Computed density and volume per atom of selected crystals of space group P4/mmm

This table reports calculated density and volume per atom for 13 crystals of space group P4/mmm. The calculations used WC in Quantum ESPRESSO 7.5. The mean atomic mass follows from the formula alone and was not calculated.

\begin{tabular}{lrrr}
\hline
crystal & density (g/cm³) & mean atomic mass (u) & volume per atom (Å³) \\
\hline
InAlN2 & 6.53 & 42 & 10.8 \\
TiMoSi4 & 5.18 & 43 & 13.7 \\
VRuSi2 & 6.89 & 52 & 12.5 \\
NaSbS2 & 4.11 & 52 & 21.1 \\
Y2PN & 5.03 & 56 & 18.4 \\
TiTaC2 & 9.97 & 63 & 10.5 \\
TiNbAl2Ru4 & 8.83 & 75 & 14.1 \\
CoTc & 10.85 & 78 & 12.0 \\
HfTaC2 & 13.73 & 96 & 11.6 \\
NiAu & 15.42 & 128 & 13.8 \\
AuPd2Sn & 13.18 & 132 & 16.6 \\
AuPd & 15.89 & 152 & 15.8 \\
Pt3Ir & 21.67 & 194 & 14.9 \\
\hline
\end{tabular}

For the majority of entries, a higher density is accompanied by a higher mean atomic mass. Comparing InAlN2 with NaSbS2 gives a counterexample. The density of InAlN2 (6.53 g/cm³) exceeds that of NaSbS2 (4.11 g/cm³), while the mean atomic mass of InAlN2 (42 u) is lower than that of NaSbS2 (52 u). The volume per atom is 21.1 Å³ for NaSbS2 and 10.8 Å³ for InAlN2. This difference outweighs the heavier atoms of NaSbS2, which is why NaSbS2 is the less dense crystal.